The Grüneisen parameter, linear thermal expansion coefficient at 300 K and longitudinal speed of sound of 12 crystals that contain tellurium were calculated with PBEsol. The program was VASP 6.6.1. The results are in the table.

| crystal | structure | Grüneisen parameter at 300 K | linear thermal expansion at 300 K (×10⁻⁶/K) | longitudinal speed of sound (km/s) |
|---|---|---|---|---|
| RbKTe | half-Heusler | 1.317 | 28.2 | 2.70 |
| Y2Tl2Te3S | Cm | 1.492 | 17.9 | 3.12 |
| AlGaAg2Te4 | I-4 | 0.683 | 6.1 | 3.58 |
| La3PbTe4 | Pm-3m | 1.741 | 12.9 | 3.46 |
| MgTe2 | Pa-3 | 1.206 | 13.1 | 3.69 |
| Ba2TeSe | P4/mmm | 1.573 | 15.6 | 3.47 |
| Tl2Bi2Te3Se | Cm | 1.695 | 19.9 | 2.78 |
| CdPb2Te3 | P-3m1 | 2.159 | 19.5 | 3.03 |
| Pd2PtTe6 | R-3 | 1.284 | 11.0 | 3.55 |
| Te5Se | P1 | 1.062 | 15.0 | 3.14 |
| Cu3SbTe4 | P-43m | 1.708 | 18.5 | 3.39 |
| Sr2TeSe | P4/mmm | 1.554 | 16.0 | 3.90 |

Of all the crystals, Sr2TeSe has the highest longitudinal speed of sound. It is 3.90 km/s. At the other end stands RbKTe, with 2.70 km/s. Crystals with a higher longitudinal speed of sound mostly have a smaller linear thermal expansion coefficient at 300 K. Compare Sr2TeSe and La3PbTe4. The longitudinal speed of sound is higher for Sr2TeSe, 3.90 km/s against 3.46 km/s. Still, the linear thermal expansion coefficient at 300 K of Sr2TeSe is larger, 16.0 ×10⁻⁶/K against 12.9 ×10⁻⁶/K. Another exception is MgTe2 compared with Pd2PtTe6. Its longitudinal speed of sound is higher: 3.69 km/s, while Pd2PtTe6 has 3.55 km/s. Still, its linear thermal expansion coefficient at 300 K of 13.1 ×10⁻⁶/K is larger than the 11.0 ×10⁻⁶/K of Pd2PtTe6.

Keep in mind that calculations of this kind cannot tell us whether every crystal here can be made. Some are known only on paper.